Computed values: formation energy and mean nearest-neighbour distance of crystals of three elements

The table below lists the formation energy and mean nearest-neighbour distance of 6 crystals of three elements, all calculated with PET-OMat-S in UPET.

| crystal | structure | formation energy (eV/atom) | mean nearest-neighbour distance (Å) |
|---|---|---|---|
| Pt4GeS5 | R-3m | 0.01 | 2.5296 |
| ThLaAg4 | P6/mmm | -0.23 | 2.9819 |
| Cr2NiSe4 | spinel | -0.45 | 2.3833 |
| ZnIn2S4 | P-42m | -0.64 | 2.4119 |
| YSc2N3 | Pmmm | -1.85 | 2.3022 |
| LaAl2P | P6_222 | -0.43 | 2.6794 |

Next, compare mean nearest-neighbour distance and formation energy. In this table, a larger mean nearest-neighbour distance usually goes along with a higher formation energy. Looking closely, ThLaAg4 and Pt4GeS5 do not fit the pattern. The mean nearest-neighbour distance is 2.9819 Å for ThLaAg4 and 2.5296 Å for Pt4GeS5, while the formation energy is -0.23 eV/atom for ThLaAg4 and 0.01 eV/atom for Pt4GeS5, so the formation energy of ThLaAg4 is lower. A quick scan shows that the formation energy ranges from -1.85 eV/atom for YSc2N3 up to 0.01 eV/atom for Pt4GeS5.